This table gives calculated maximum atomic spin moment and change in volume per atom for 6 iron-doped crystals that contain sulfur. The method is r2SCAN+D3(BJ), and the program is VASP.

| crystal | crystal structure | defect | max. spin moment of an atom (μB) | change in volume (%) |
|---|---|---|---|---|
| SiS2 | CdI2 type | Fe-doped, cell of 27 atoms | 2.01 | -0.49 |
| WMo3S8 | Imm2 | Fe-doped, cell of 24 atoms | 2.29 | -0.36 |
| Mo2SeS3 | Imm2 | Fe-doped, cell of 24 atoms | 2.42 | -0.45 |
| WMoSeS3 | P3m1 | Fe-doped, cell of 24 atoms | 2.43 | -0.36 |
| W3MoS8 | Pmm2 | Fe-doped, cell of 24 atoms | 2.44 | -0.38 |
| WSeS | P-6m2 | Fe-doped, cell of 24 atoms | 2.57 | -0.22 |

The largest maximum atomic spin moment belongs to Fe-doped WSeS (2.57 μB), the smallest maximum atomic spin moment to Fe-doped SiS2 (2.01 μB). As a rule, though not without exceptions, a larger maximum atomic spin moment goes with a larger change in volume per atom in this table. Compare Fe-doped W3MoS8 with Fe-doped WMo3S8: a larger maximum atomic spin moment for Fe-doped W3MoS8 (2.44 μB against 2.29 μB) comes with a smaller change in volume per atom (-0.38 % against -0.36 %).